### Crystals that contain potassium, calculated minimum direct gaps

This table holds calculated minimum direct gaps for 11 crystals that contain potassium. The method is WC, and the program is GPAW 26.7.0. The structures used here were relaxed with r2SCAN in advance. Unlike the other columns, mean atomic mass is taken from the formula rather than calculated.

```
crystal    structure  mean atomic mass (u)  minimum direct gap (eV)
KMgBi         P4/nmm                    91                    0.496
K2SnBr6        Fm-3m                    75                    1.134
K3Ag3As2        R-3m                    74                    1.076
K2SnPbCl6     P4/mmm                    62                    1.132
KYHf2O6         Amm2                    58                    4.333
K3BiCl6        Fm-3m                    54                    3.912
KBaTiNbO6      F-43m                    41                    1.601
K2SnF6         Fm-3m                    35                    5.622
K2InBO4        F-43m                    33                    2.074
KBrO3            R3m                    33                    3.640
KClO3           Pnma                    25                    5.639
```

Of all entries, KClO3 has the largest minimum direct gap (5.639 eV) and KMgBi the smallest (0.496 eV). A higher mean atomic mass tends to go with a smaller minimum direct gap. Against this tendency, the mean atomic mass of KYHf2O6 exceeds that of K2InBO4 (58 u against 33 u), while its minimum direct gap is larger: 4.333 eV against 2.074 eV.